**The work function and density of states near the Fermi level of films with (10-11) faces**

The table below lists the work function and density of states near the Fermi level of 16 films with (10-11) faces, which I calculated with PBE in GPAW 26.7.0.

```
crystal,crystal structure,film,work function (eV),DOS within 0.2 eV of the Fermi level (states/eV per atom)
Ge2Sn(10-11),P-3m1,"10.5 Å, H-capped",4.19,0.04
SrAg4As2(10-11),R-3m,7.9 Å,3.76,0.32
Cu(10-11),hcp,5.9 Å,4.65,0.36
Al3Cu2(10-11),P-3m1,8.8 Å,4.20,0.39
Mg(10-11),–,"11 Å, Mg at the surface",3.65,0.41
Mg5Cd(10-11),–,"11 Å, Cd at the surface",3.85,0.42
LiMg5(10-11),–,"11 Å, Li at the surface",3.49,0.44
Mg5Zn(10-11),–,"11 Å, Zn at the surface",3.79,0.47
PtAs2(10-11),P-3m1,15.7 Å,4.72,0.48
Ni3S2(10-11),R32,8.1 Å,4.63,0.60
NaIn2(10-11),P6/mmm,5.5 Å,3.35,0.73
NbFe6Ge6(10-11),P6/mmm,3.8 Å,4.54,0.86
ZrCo6Ge6(10-11),P6/mmm,3.8 Å,4.56,0.99
YZr3(10-11),–,"10 Å, Y at the surface",3.38,1.34
Zr3Hf(10-11),–,"10 Å, Hf at the surface",3.90,1.44
Zr(10-11),–,"10 Å, Zr at the surface",3.84,1.52
```

I can make out no clear relation between work function and density of states near the Fermi level in this table. The 3 crystals that contain germanium have a mean work function of 4.43 eV, the others one of 3.94 eV. Mg5Zn(10-11) and Zr(10-11) have nearly the same work function (3.79 eV and 3.84 eV), but their density of states near the Fermi level differs clearly: 0.47 states/eV per atom against 1.52 states/eV per atom.